## Point defects in crystals that contain strontium compared by gap between filled and empty levels and maximum atomic spin moment

Below are 8 point defects in crystals that contain strontium. For each, the table gives gap between filled and empty levels and maximum atomic spin moment, calculated with PBEsol in CP2K. All structures come from an earlier relaxation with HSE06.

```
crystal   crystal structure                      defect  gap between filled and empty levels (eV)  max. spin moment of an atom (μB)
Sr2TiO4              I4/mmm   P-doped, cell of 35 atoms                                       0.6                               0.5
Sr5TeSe4               I4/m  Sb-doped, cell of 40 atoms                                       0.0                               0.7
SrCa4O5                C2/m   P-doped, cell of 30 atoms                                       0.0                               0.7
SrAl4O7                C2/c   P-doped, cell of 24 atoms                                       0.5                               0.7
Sr2Hf3O8               C2/m   P-doped, cell of 26 atoms                                       0.5                               0.8
Sr3V2O8                R-3m   P-doped, cell of 52 atoms                                       0.6                               0.8
Sr2SnO4                Cmce   V-doped, cell of 28 atoms                                       0.3                               1.0
SrTiO3               I4/mcm  Si-doped, cell of 40 atoms                                       0.4                               1.4
```

Si-doped SrTiO3 has the largest maximum atomic spin moment in the table, at 1.4 μB. P-doped Sr2TiO4 has the smallest maximum atomic spin moment, at 0.5 μB. Gap between filled and empty levels and maximum atomic spin moment do not follow each other in any clear way in this set.